Each of the 9 crystals that contain magnesium in the table has its effective electron mass, density and minimum direct gap listed, as calculated with PBEsol+D3(BJ) in GPAW 26.7.0.

```
crystal                   electron mass (mₑ)  density (g/cm³)  minimum direct gap (eV)
Mg2PI (R3m)                             0.18              3.0                      1.1
MgSe (zinc blende)                      0.19              3.4                      2.7
MgZnO2 (R3m)                            0.24              4.3                      1.6
Mg2SeS (P-4m2)                          0.25              2.8                      2.8
Mg3P2 (P-3m1)                           0.33              2.4                      2.0
MgO (rock salt)                         0.35              3.7                      4.9
CaMg2As2 (P-3m1)                        0.36              3.6                      1.8
Li2MgGeO4 (C2/m)                        0.43              4.2                      3.6
KMgF3 (cubic perovskite)                0.51              3.2                      7.6
```

There is a tendency for the minimum direct gap to be larger in crystals whose effective electron mass is larger. The tendency does not hold for CaMg2As2 and Mg2SeS. The effective electron mass of CaMg2As2 is larger, at 0.36 mₑ against 0.25 mₑ, but its minimum direct gap is smaller: 1.8 eV against 2.8 eV. The effective electron mass ranges from 0.18 mₑ for Mg2PI up to 0.51 mₑ for KMgF3.